### Minimum direct gap and mean nearest-neighbour distance across crystals of space group R-3 that contain fluorine

Here are 7 crystals of space group R-3 that contain fluorine. Their minimum direct gap and mean nearest-neighbour distance were calculated with r2SCAN in GPAW 26.7.0.

```
crystal,minimum direct gap (eV),mean nearest-neighbour distance (Å)
NaSbF6,6.479,1.9369
LiSbF6,6.478,1.9035
LiAsF6,6.468,1.7864
LiBiF6,3.936,2.0059
LiPF6,9.070,1.6766
CsSbF6,6.615,2.0416
CsAsF6,6.545,1.9233
```

In this set, the minimum direct gap shows no clear trend with the mean nearest-neighbour distance. The minimum direct gap ranges from 3.936 eV for LiBiF6 to 9.070 eV for LiPF6. In the series LiPF6 9.070 eV, LiAsF6 6.468 eV, LiSbF6 6.478 eV, LiBiF6 3.936 eV, the minimum direct gap neither rises nor falls all the way.